We ran PBE calculations in CP2K for 9 crystals that contain chromium and report their formation energy, Fermi velocity, density and density of states near the Fermi level in the following table.

\begin{tabular}{lrrrrr}
\hline
crystal & structure & formation energy (eV/atom) & mean Fermi velocity (×10⁵ m/s) & density (g/cm³) & DOS within 0.2 eV of the Fermi level (states/eV per atom) \\
\hline
TiCrN2 & P4/mmm & -1.19 & 5.58 & 5.7 & 0.3 \\
HfCrN2 & P-3m1 & -1.01 & 4.63 & 10.0 & 0.3 \\
CrMoC2 & P4/mmm & 0.10 & 4.23 & 7.3 & 0.4 \\
CrWB2 & Amm2 & -0.43 & 4.05 & 11.3 & 0.6 \\
CrCo & P4/mmm & 0.10 & 3.79 & 8.5 & 0.9 \\
TaCrH & Amm2 & 0.05 & 3.73 & 12.1 & 0.6 \\
CrN & WC type & -0.49 & 3.19 & 6.8 & 0.7 \\
HfCrCN & P3m1 & -0.48 & 3.08 & 10.4 & 0.4 \\
Cr3Ge & Cmmm & 0.27 & 3.05 & 7.6 & 0.9 \\
\hline
\end{tabular}

Of all entries, Cr3Ge has the highest formation energy (0.27 eV/atom), while TiCrN2 has the lowest (-1.19 eV/atom). The density of states near the Fermi level and the formation energy broadly follow each other in this table: where one is higher, the other is mostly higher. An example that does not fit is CrN, whose density of states near the Fermi level (0.7 states/eV per atom) is higher than that of CrMoC2 (0.4 states/eV per atom), although its formation energy (-0.49 eV/atom) is lower than that of CrMoC2 (0.10 eV/atom). Averaged over the 4 crystals that contain nitrogen, the formation energy is -0.79 eV/atom. For the rest it is 0.02 eV/atom.